Films that contain antimony compared by ionisation energy, minimum direct gap and electron affinity

The table lists the ionisation energy, minimum direct gap and electron affinity of 15 films that contain antimony, all calculated with HSE06 in VASP. Structures used here come from earlier relaxations with PBE.

```
crystal              crystal structure                     film  ionisation energy (eV)  minimum direct gap (eV)  electron affinity (eV)
AlSb(110)                  zinc blende                    4.4 Å                    5.60                      2.2                     3.5
CdSbS2Cl(001)                     Pnma                   19.2 Å                    5.95                      1.7                     4.3
In6BiSb3As2(11-20)                   –   7 Å, As at the surface                    5.01                      0.9                     4.2
Ca2Zn3SnSb4(10-11)                   –  14 Å, Sn at the surface                    3.98                      1.0                     3.0
Ga3SbP2(010)                      Imm2                   18.2 Å                    4.93                      1.4                     3.8
Al3Sb2P(100)                     I-4m2                    4.2 Å                    5.45                      1.9                     3.5
GaInSb2(11-20)                     R3m                    9.1 Å                    4.94                      1.3                     3.7
Ga2In2SbAsN2(11-20)                  –   8 Å, Sb at the surface                    5.25                      1.0                     4.3
In2SbAs(11-20)                    P3m1                    4.5 Å                    5.54                      2.2                     3.3
Al4Sb2AsP(11-20)                   R3m                   10.5 Å                    5.41                      1.6                     4.2
Sb2Te2Se(010)                       Pm                   14.7 Å                    5.20                      0.8                     4.5
Ga2SbAs(11-20)                    P3m1                    8.5 Å                    5.30                      1.7                     3.6
In2BiSb(11-20)                       –   7 Å, Bi at the surface                    4.67                      0.7                     4.0
AlGa2SbP2(11-20)                  P3m1                    6.1 Å                    5.58                      0.9                     4.7
Cs5Sr2BiSb2(100)                  I4mm                   12.0 Å                    2.29                      0.6                     1.8
```

In most pairs of crystals, the one with the larger minimum direct gap also has the higher ionisation energy. Ga3SbP2(010) and AlGa2SbP2(11-20) go against this tendency. Ga3SbP2(010) has the larger minimum direct gap (1.4 eV against 0.9 eV), yet its ionisation energy, 4.93 eV, is lower than that of AlGa2SbP2(11-20), 5.58 eV.

The comparison of Ca2Zn3SnSb4(10-11) with Sb2Te2Se(010) gives one more exception. With 1.0 eV, the minimum direct gap of Ca2Zn3SnSb4(10-11) is larger than the 0.8 eV of Sb2Te2Se(010), but the ionisation energy of Ca2Zn3SnSb4(10-11) is lower, 3.98 eV against 5.20 eV. Among the 3 crystals that contain bismuth, the minimum direct gap averages 0.7 eV. Outside this group the average is 1.5 eV.